Band gap, electron affinity and ionisation energy in films that contain oxygen, calculated values

This entry gives band gap, electron affinity and ionisation energy for 11 films that contain oxygen. The values come from HSE06 calculations in VASP 6.6.1. The calculations use structures relaxed beforehand with LDA.

```json
[
  {"crystal": "CdO(110)", "crystal structure": "zinc blende", "film": "10.6 Å", "band gap (eV)": 1.483, "electron affinity (eV)": 5.087, "ionisation energy (eV)": 6.57},
  {"crystal": "GeO2(0001)", "crystal structure": "P3_121", "film": "9.4 Å", "band gap (eV)": 4.776, "electron affinity (eV)": 4.636, "ionisation energy (eV)": 9.41},
  {"crystal": "TiO2(100)", "crystal structure": "C2/m", "film": "17.3 Å", "band gap (eV)": 4.400, "electron affinity (eV)": 4.094, "ionisation energy (eV)": 8.49},
  {"crystal": "InGaZnO4(11-20)", "crystal structure": "R3m", "film": "8.2 Å", "band gap (eV)": 3.140, "electron affinity (eV)": 3.971, "ionisation energy (eV)": 7.11},
  {"crystal": "Hf3Ti2O10(100)", "crystal structure": "–", "film": "9 Å, Ti at the surface", "band gap (eV)": 3.121, "electron affinity (eV)": 3.589, "ionisation energy (eV)": 6.71},
  {"crystal": "BaBiClO2(100)", "crystal structure": "Cmcm", "film": "5.8 Å", "band gap (eV)": 3.722, "electron affinity (eV)": 3.257, "ionisation energy (eV)": 6.98},
  {"crystal": "ScInCu2O4(11-20)", "crystal structure": "P-3m1", "film": "8.1 Å", "band gap (eV)": 1.677, "electron affinity (eV)": 3.207, "ionisation energy (eV)": 4.88},
  {"crystal": "CeO2(100)", "crystal structure": "I4_1/amd", "film": "8.5 Å", "band gap (eV)": 3.497, "electron affinity (eV)": 2.619, "ionisation energy (eV)": 6.12},
  {"crystal": "Zr2Hf3O10(100)", "crystal structure": "–", "film": "9 Å, Zr at the surface", "band gap (eV)": 4.471, "electron affinity (eV)": 1.491, "ionisation energy (eV)": 5.96},
  {"crystal": "HfO2(100)", "crystal structure": "–", "film": "9 Å, Hf at the surface", "band gap (eV)": 4.605, "electron affinity (eV)": 1.422, "ionisation energy (eV)": 6.03},
  {"crystal": "BaSrCuBrO2(11-20)", "crystal structure": "R3m", "film": "4.1 Å", "band gap (eV)": 2.875, "electron affinity (eV)": 1.283, "ionisation energy (eV)": 4.16}
]
```

There is a tendency here. Crystals with a larger electron affinity usually have a higher ionisation energy. An example that breaks the trend is CdO(110), whose electron affinity of 5.087 eV is larger than the 3.971 eV of InGaZnO4(11-20), but whose ionisation energy of 6.57 eV is lower than the 7.11 eV of InGaZnO4(11-20). Similar electron affinity does not mean similar ionisation energy here. BaBiClO2(100) and ScInCu2O4(11-20) have 3.257 eV and 3.207 eV, but 6.98 eV and 4.88 eV.